Crystals that contain boron, calculated isotopically pure lattice thermal conductivity at 300 K and estimated Vickers hardness

The table lists isotopically pure lattice thermal conductivity at 300 K and estimated Vickers hardness for 7 crystals that contain boron, calculated with PBEsol in GPAW 26.7.0.

| crystal | lattice thermal conductivity at 300 K, single isotopes (W/(m K)) | estimated Vickers hardness (GPa) |
|---|---|---|
| In2BP3 (I-4m2) | 12.2 | 6.2 |
| AlGaBAs3 (P3m1) | 23.8 | 7.4 |
| GaB2SbAs2 (I-4m2) | 58.3 | 10.8 |
| Al3BP4 (P-43m) | 65.5 | 8.7 |
| AlB3P4 (P-43m) | 94.2 | 15.3 |
| AlB2AsP2 (I-4m2) | 112.0 | 13.3 |
| B2SbAs (P-4m2) | 386.5 | 15.6 |

The isotopically pure lattice thermal conductivity at 300 K of B2SbAs, 386.5 W/(m K), is the highest in the table. That of In2BP3, 12.2 W/(m K), is the lowest. Crystals with a higher estimated Vickers hardness mostly have a higher isotopically pure lattice thermal conductivity at 300 K, with some exceptions. One exception: the estimated Vickers hardness of GaB2SbAs2 is higher than that of Al3BP4, 10.8 GPa against 8.7 GPa, yet its isotopically pure lattice thermal conductivity at 300 K, 58.3 W/(m K), is lower than 65.5 W/(m K). For AlB3P4 and B2SbAs, estimated Vickers hardness nearly matches (15.3 GPa vs 15.6 GPa), but isotopically pure lattice thermal conductivity at 300 K does not (94.2 W/(m K) vs 386.5 W/(m K)). These calculations do not show whether all of these crystals can be made. Some exist only on paper.